Minimum optical phonon frequency and density across crystals that contain indium, as calculated

SevenNet 0.13.0 calculations at the SevenNet-l3i5 level supplied the minimum optical phonon frequency and density of the 7 crystals that contain indium collected here.

| crystal | min. optical phonon at Γ (cm⁻¹) | density (g/cm³) |
|---|---|---|
| GaInS3 (C2/m) | -57.1 | 4.203 |
| AlGaInAs3 (Cm) | 67.5 | 4.715 |
| Ga2InAs2N (P3m1) | 32.0 | 5.490 |
| Sc2InN3 (P-3m1) | 115.0 | 5.675 |
| GaIn2AsN4 (I-4) | 56.7 | 6.213 |
| GaInO3 (R3c) | 128.3 | 6.711 |
| InCu2Au (F-43m) | 79.4 | 11.316 |

Across the table, densities run from 4.203 g/cm³ for GaInS3 to 11.316 g/cm³ for InCu2Au. As a rule, though not without exceptions, the minimum optical phonon frequency is higher where the density is higher. Ga2InAs2N and AlGaInAs3 do not fit the pattern. The density of Ga2InAs2N, 5.490 g/cm³, is higher than that of AlGaInAs3, 4.715 g/cm³, but its minimum optical phonon frequency is lower: 32.0 cm⁻¹ versus 67.5 cm⁻¹.

In the table, negative phonon frequencies stand for imaginary ones. An imaginary frequency means the structure is not stable in this form.